### A computational survey of density, mean nearest-neighbour distance and band gap in crystals that contain chlorine

Here I report calculated density, mean nearest-neighbour distance and band gap for 9 crystals that contain chlorine. All values come from LDA calculations carried out in VASP.

```
crystal       structure  density (g/cm³)  mean nearest-neighbour distance (Å)  band gap (eV)
Cs2SnCl6          Fm-3m             3.96                                 2.68           2.32
Na3ClO            Pm-3m             2.37                                 2.37           2.16
Cr2Au6BrClO8       P4mm             8.30                                 2.03           0.00
K4IBrCl2           P2/m             2.82                                 3.11           3.84
BaCl2              Pnma             4.28                                 3.04           4.64
KPbIBrCl           Pmmm             4.12                                 3.09           0.93
CsTlCl3           Fm-3m             4.66                                 2.85           0.38
WSbCl             P-6m2             9.49                                 2.65           0.00
ZnCdAsCl           P3m1             4.91                                 2.48           0.00
```

At the upper end of the density values lies WSbCl with 9.49 g/cm³. At the lower end lies Na3ClO with 2.37 g/cm³. Across the table, the density and the band gap broadly move in opposite directions. An exception is found for BaCl2 and Na3ClO: the density of BaCl2 is higher (4.28 g/cm³ against 2.37 g/cm³), yet its band gap is larger (4.64 eV against 2.16 eV). As is usual for LDA, the volumes here are likely a little too small, and the densities correspondingly a little too high.